The table lists the elastic constant C12 and maximum zone-centre phonon frequency without LO shift of 10 crystals of four elements, calculated with MACE-MPA-0 in MACE.

```
crystal               C12 (GPa)  max. phonon at Γ, no LO shift (cm⁻¹)
MgPbSeS (P3m1)               27                                 301.1
LaScB2Se6 (R-3)              46                                 627.8
In2Ni2SnSb (P-4m2)           64                                 171.0
Ba2TaPbO6 (P4/mmm)           65                                 689.4
CoPd3Te2Se2 (P3m1)           93                                 173.2
AlInCd2O5 (P6_3/mmc)         96                                 623.9
Al2Cu2Ag2Au3 (P3m1)         104                                 225.0
HgPb2B2O6 (R-3m)            125                                1110.2
CoPdRuSi6 (I4mm)            128                                 352.6
TaIr6SiGe (P-6)             324                                 259.9
```

No clear relation between the elastic constant C12 and the maximum zone-centre phonon frequency without LO shift is found in this table. In2Ni2SnSb and Ba2TaPbO6 have nearly the same elastic constant C12 (64 GPa and 65 GPa) but clearly different values of the maximum zone-centre phonon frequency without LO shift (171.0 cm⁻¹ and 689.4 cm⁻¹). Of the crystals listed, HgPb2B2O6 has the highest maximum zone-centre phonon frequency without LO shift, at 1110.2 cm⁻¹, and In2Ni2SnSb the lowest, at 171.0 cm⁻¹. Among the 3 crystals that contain oxygen, the maximum zone-centre phonon frequency without LO shift averages 807.8 cm⁻¹, against 301.5 cm⁻¹ among the others.